## Table of Debye temperature, Poisson's ratio and band gap for crystals that contain oxygen

Calculations with PBE, performed in VASP 6.6.1, provide the Debye temperature, Poisson's ratio and band gap of the 6 crystals that contain oxygen tabulated below.

```
crystal            structure  elastic Debye temperature (K)  Poisson's ratio  band gap (eV)
LaO                rock salt                          379.4            0.279            0.0
YFeO3       cubic perovskite                          511.0            0.316            0.0
Mg3CdO4                Pm-3m                          627.9            0.255            1.1
Al2Ga2SiO8              C2/m                          719.7            0.263            3.2
NaLi6BiO6               R-3m                          386.0            0.355            1.4
MnCdO2                  C2/m                          358.3            0.363            0.0
```

The data suggest that band gap and Debye temperature are linked, in the sense that a higher Debye temperature is mostly found together with a larger band gap. Against this tendency, NaLi6BiO6 has a larger band gap than YFeO3 (1.4 eV and 0.0 eV) but a lower Debye temperature (386.0 K and 511.0 K).